Bulk modulus, minimum optical phonon frequency and density of crystals of space group P-3m1

The table lists bulk modulus, minimum optical phonon frequency and density for 8 crystals of space group P-3m1. All values were calculated at the PBE+D3(BJ) level with the unnamed plane-wave code.

| crystal | bulk modulus (GPa) | min. optical phonon at Γ (cm⁻¹) | density (g/cm³) |
|---|---|---|---|
| PtAs2 | 96.11 | 130.3 | 10.6 |
| PtSb2 | 80.67 | 113.5 | 10.5 |
| Re2TeSe3 | 41.65 | 17.8 | 10.1 |
| PtP2 | 159.41 | 192.2 | 9.8 |
| ZrWS4 | 52.60 | 15.8 | 5.8 |
| V2Se3S | 48.74 | 17.4 | 5.5 |
| Zr2Se3S | 41.15 | 12.3 | 5.3 |
| Sn3Se2S4 | 34.82 | 23.1 | 5.0 |

Of all entries, PtAs2 has the highest density, 10.6 g/cm³. Sn3Se2S4 has the lowest one, 5.0 g/cm³. The density tends to follow the bulk modulus. Higher values of one mostly come with higher values of the other. PtP2 breaks the pattern when set beside PtSb2. Its bulk modulus is higher (159.41 GPa against 80.67 GPa). Its density, however, is lower (9.8 g/cm³ against 10.5 g/cm³). The tendency also fails for ZrWS4 and Re2TeSe3. ZrWS4 has a higher bulk modulus than Re2TeSe3 (52.60 GPa vs. 41.65 GPa). Its density, however, is lower than that of Re2TeSe3 (5.8 g/cm³ vs. 10.1 g/cm³). In the series PtP2 9.8 g/cm³, PtAs2 10.6 g/cm³, PtSb2 10.5 g/cm³, the density shows no steady trend. The bulk modulus of Re2TeSe3 (41.65 GPa) is close to that of Zr2Se3S (41.15 GPa). The density, however, is 10.1 g/cm³ for Re2TeSe3 and 5.3 g/cm³ for Zr2Se3S. Averaged over the 4 crystals that contain sulfur, the density is 5.4 g/cm³. For the rest it is 10.2 g/cm³.